Listed below are the change in volume per atom, distance to the site's neighbours and gap between filled and empty levels of 10 point defects in crystals that contain oxygen. All values were calculated at the r2SCAN level, with the unnamed code used throughout.

```json
[
  {"crystal": "Li2O", "crystal structure": "Pnma", "defect": "Cd-doped, cell of 48 atoms", "change in volume (%)": 6.47, "mean distance to neighbours (Å)": 2.347, "gap between filled and empty levels (eV)": 0.4},
  {"crystal": "LiNbO3", "crystal structure": "R3c", "defect": "K-doped, cell of 40 atoms", "change in volume (%)": 5.09, "mean distance to neighbours (Å)": 2.522, "gap between filled and empty levels (eV)": 3.7},
  {"crystal": "GeO2", "crystal structure": "P4_2/mnm", "defect": "F-doped, cell of 24 atoms", "change in volume (%)": 3.87, "mean distance to neighbours (Å)": 2.072, "gap between filled and empty levels (eV)": 0.0},
  {"crystal": "SrZrO3", "crystal structure": "Pnma", "defect": "4.17% P", "change in volume (%)": 3.29, "mean distance to neighbours (Å)": 2.469, "gap between filled and empty levels (eV)": 0.9},
  {"crystal": "ZnO", "crystal structure": "wurtzite", "defect": "Mo-doped, cell of 36 atoms", "change in volume (%)": 2.84, "mean distance to neighbours (Å)": 1.976, "gap between filled and empty levels (eV)": 0.0},
  {"crystal": "MgO", "crystal structure": "rock salt", "defect": "Se-doped, cell of 54 atoms", "change in volume (%)": 2.74, "mean distance to neighbours (Å)": 2.291, "gap between filled and empty levels (eV)": 1.3},
  {"crystal": "Mg2ZnO3", "crystal structure": "P-3m1", "defect": "In-doped, cell of 54 atoms", "change in volume (%)": 2.46, "mean distance to neighbours (Å)": 2.191, "gap between filled and empty levels (eV)": 0.0},
  {"crystal": "Sr2TiO4", "crystal structure": "I4/mmm", "defect": "2.78% Se", "change in volume (%)": 2.41, "mean distance to neighbours (Å)": 2.535, "gap between filled and empty levels (eV)": 2.1},
  {"crystal": "ZrO2", "crystal structure": "rutile", "defect": "F-doped, cell of 24 atoms", "change in volume (%)": 1.16, "mean distance to neighbours (Å)": 2.286, "gap between filled and empty levels (eV)": 0.0},
  {"crystal": "WO3", "crystal structure": "P-42_1m", "defect": "4.17% F", "change in volume (%)": -0.24, "mean distance to neighbours (Å)": 1.980, "gap between filled and empty levels (eV)": 0.0}
]
```

Among the crystals listed, the distance to the site's neighbours is largest for Sr2TiO4 with 2.78% Se, at 2.535 Å, and smallest for Mo-doped ZnO, at 1.976 Å. Crystals with a larger gap between filled and empty levels tend to have a larger distance to the site's neighbours as well. Not every pair fits. For K-doped LiNbO3 the gap between filled and empty levels is 3.7 eV and the distance to the site's neighbours is 2.522 Å. For Sr2TiO4 with 2.78% Se they are 2.1 eV and 2.535 Å. The distance to the site's neighbours of K-doped LiNbO3 is smaller, although its gap between filled and empty levels is larger.